Table of volume per atom, shear modulus, formation energy and Debye temperature for crystals of space group R-3m

I calculated the volume per atom, shear modulus, formation energy and Debye temperature of 18 crystals of space group R-3m with PET-OMat-S+D3(BJ), using UPET, and collected the results in the following table.

```
crystal   volume per atom (Å³)  shear modulus (GPa)  formation energy (eV/atom)  elastic Debye temperature (K)
Cs2BrCl                   45.2                    6                     −2.1296                          118.6
CsPt2Te3                  32.1                   13                     −0.5384                          135.2
P2Se3                     20.5                   21                      0.0305                          250.7
InP                       25.7                   30                     −0.1088                          281.7
Hf5GeN8                   12.7                   75                     −1.4297                          390.7
GaP                       20.3                   48                     −0.2707                          413.6
MgPbN2                    12.4                   92                      0.0566                          463.8
AlP                       20.8                   42                     −0.3030                          514.2
YInN2                     13.5                   98                     −0.9160                          514.5
Zr3Si3N8                  10.9                   64                     −1.1345                          533.7
Li2HCl                    12.3                   24                     −1.1954                          535.7
Sc3In2N5                  11.8                  114                     −1.2041                          627.8
MgSnN2                    11.2                  120                     −0.4937                          639.4
MgZrN2                    11.3                  131                     −1.5807                          730.8
Y2Sc3N5                   12.5                  139                     −2.0056                          739.8
Ti3Si3N8                   9.6                   99                     −1.1591                          762.3
MgGeN2                     9.4                  155                     −0.5622                          822.2
SiGe5N8                    9.7                  186                     −0.3206                          844.1
```

The Debye temperature ranged from 118.6 K for Cs2BrCl to 844.1 K for SiGe5N8. I found that a higher shear modulus usually went together with a higher Debye temperature. An exception to this was Hf5GeN8: its shear modulus (75 GPa) was higher than that of Li2HCl (24 GPa), but its Debye temperature (390.7 K) was lower than that of Li2HCl (535.7 K).